We calculated the elastic constant C44, lattice parameter a and Young's modulus for 16 crystals of space group Fm-3m, using MACE-MPA-0+D3(BJ) in MACE 0.3.16, and collected the results in the table that follows.

```
crystal	C44 (GPa)	a (Å)	Young's modulus (GPa)
Cs2TeI6	8.19	11.771	15.7
Rb2MnF6	11.53	8.624	27.7
TiSnPb2O6	16.06	8.046	95.4
Ba2LaSbO6	39.61	8.685	143.5
Sr2ZrPdO6	50.93	8.099	176.2
Sr2ZrPbO6	55.01	8.423	178.4
Sr2TiPbO6	61.24	8.166	186.1
Sr2LuFeO6	62.19	8.038	172.8
Ba2SnPbO6	62.69	8.476	179.9
Ba2ZrPbO6	62.99	8.550	179.0
NaLiTa2O6	69.56	7.909	260.3
BaZr2PbO6	69.91	8.417	214.2
Ba2TiPbO6	75.64	8.307	194.3
SrTi2PbO6	105.35	7.870	259.4
BaTi2PbO6	111.12	7.958	254.0
Ba2TiSiO6	169.43	7.793	306.2
```

The Young's modulus and the elastic constant C44 go the same way on the whole, in that the higher the one, the higher the other, as a rule rather than without fail. An exception is Sr2ZrPbO6: its Young's modulus is higher than that of Sr2LuFeO6 (178.4 GPa against 172.8 GPa), yet its elastic constant C44 is lower (55.01 GPa against 62.19 GPa).